Table of formation energy, elastic constant C13 and Poisson's ratio for crystals of space group P-4m2

The formation energy, elastic constant C13 and Poisson's ratio of 6 crystals of space group P-4m2 were calculated with r2SCAN+rVV10, using the unnamed code, and are collected in the table.

| crystal | formation energy (eV/atom) | C13 (GPa) | Poisson's ratio |
|---|---|---|---|
| TiSiS4 | -1.016 | 10 | 0.2611 |
| SiGeS4 | -0.606 | 12 | 0.2550 |
| SiSnS4 | -0.576 | 13 | 0.2671 |
| SiPbS4 | -0.346 | 15 | 0.2818 |
| CdCoSe2 | -0.243 | 23 | 0.2928 |
| Li2MnCoP2 | -0.620 | 45 | 0.2391 |

Crystals with a higher formation energy mostly have a higher Poisson's ratio as well. The tendency does not hold for SiGeS4 and TiSiS4. Although SiGeS4 has the higher formation energy of the two (-0.606 eV/atom, -1.016 eV/atom), its Poisson's ratio of 0.2550 is lower than the 0.2611 of TiSiS4.

CdCoSe2 has the highest Poisson's ratio in the table (0.2928) and Li2MnCoP2 the lowest (0.2391). The Poisson's ratio increases steadily down the group in SiGeS4 0.2550, SiSnS4 0.2671, SiPbS4 0.2818.